## Crystals of space group Pmm2: density and formation energy

Using SevenNet with SevenNet-0, the density and formation energy were calculated for 11 crystals of space group Pmm2. The table below shows what came out. The mean atomic mass is given for reference. It follows from the formula and is not something the calculations produce. These results say nothing about whether each crystal can be made in practice. A few of them exist only on paper.

| crystal | mean atomic mass (u) | density (g/cm³) | formation energy (eV/atom) |
|---|---|---|---|
| BaSrHfTiO6 | 55 | 6.601 | −3.278 |
| Zr2HfTiO8 | 45 | 6.637 | −3.254 |
| Sr2ZrTiO6 | 41 | 4.925 | −3.192 |
| ZrTiGe2O6 | 38 | 4.644 | −2.229 |
| ZrPbBi2O6 | 81 | 7.453 | −1.666 |
| ZrHf3S8 | 74 | 5.963 | −1.390 |
| BaPd2BiSb | 136 | 8.617 | −0.740 |
| CrMoN2 | 44 | 7.736 | −0.410 |
| TaW2MoC4 | 87 | 13.235 | −0.138 |
| Fe3Co4Ni4Pt | 69 | 10.119 | −0.046 |
| In4Co6AgPd | 86 | 8.372 | 0.172 |

Of all the crystals in the table, In4Co6AgPd has the highest formation energy, at 0.172 eV/atom, and BaSrHfTiO6 has the lowest formation energy, at −3.278 eV/atom. In this table, a higher density mostly comes with a higher formation energy. We should read this as a tendency, since not every pair of crystals follows it.

One exception is given by BaSrHfTiO6 and ZrTiGe2O6, with values of density of 6.601 g/cm³ and 4.644 g/cm³ and values of formation energy of −3.278 eV/atom and −2.229 eV/atom. Here the crystal with the higher density, BaSrHfTiO6, has the lower formation energy. A second exception appears when we compare Zr2HfTiO8 with ZrHf3S8. The density of Zr2HfTiO8 is 6.637 g/cm³, against 5.963 g/cm³ for ZrHf3S8, yet its formation energy of −3.254 eV/atom is lower than the −1.390 eV/atom of ZrHf3S8. On average, the formation energy is −2.988 eV/atom for the 4 crystals that contain titanium and −0.603 eV/atom for all the others.